The following table gives calculated values for 13 crystals that contain selenium: the density, density of states near the Fermi level and mean nearest-neighbour distance, obtained with PBE+D3(BJ) in GPAW 26.7.0. The mean atomic mass in the table is fixed by the formula of each crystal, so no calculation is needed for it.

| crystal | structure | mean atomic mass (u) | density (g/cm³) | DOS within 0.2 eV of the Fermi level (states/eV per atom) | mean nearest-neighbour distance (Å) |
|---|---|---|---|---|---|
| TiSeS | P6_3mc | 53.0 | 4.5 | 0.270 | 2.47 |
| HfSnSe2S2 | C2/m | 86.5 | 6.0 | 0.168 | 2.60 |
| TiWSeS3 | P3m1 | 67.8 | 6.1 | 0.278 | 2.44 |
| Nb2SeO3 | P3m1 | 52.1 | 6.1 | 1.008 | 2.17 |
| Sn3TeSe5 | P3m1 | 97.6 | 6.2 | 0.183 | 2.76 |
| Zr2Te3Se | P3m1 | 107.4 | 6.4 | 0.304 | 2.83 |
| NbMoSe4 | P-6m2 | 84.1 | 6.9 | 0.466 | 2.56 |
| Cr4Te3Se | P4mm | 83.7 | 6.9 | 0.748 | 2.51 |
| NbMoSe4 | Cm | 84.1 | 7.0 | 0.551 | 2.54 |
| TaBiSe2S2 | Cm | 102.0 | 7.1 | 0.267 | 2.55 |
| ScTaTe2Se2 | P3m1 | 106.5 | 7.1 | 0.653 | 2.70 |
| MoSnTe2Se2 | P-6m2 | 104.6 | 7.3 | 0.308 | 2.89 |
| VWTe2Se2 | P3m1 | 108.0 | 8.3 | 0.269 | 2.57 |

Of the crystals in the table, MoSnTe2Se2 has the largest mean nearest-neighbour distance (2.89 Å) and Nb2SeO3 has the smallest mean nearest-neighbour distance (2.17 Å). As a tendency, a larger mean nearest-neighbour distance goes with a higher mean atomic mass. A few crystals may depart from it.

Not every pair follows the tendency. Sn3TeSe5 has the larger mean nearest-neighbour distance (2.76 Å, compared with 2.57 Å for VWTe2Se2), yet its mean atomic mass is lower (97.6 u, compared with 108.0 u). The mean nearest-neighbour distance of NbMoSe4 (P-6m2) (2.56 Å) is close to that of VWTe2Se2 (2.57 Å). Their mean atomic mass, however, differs clearly, at 84.1 u against 108.0 u.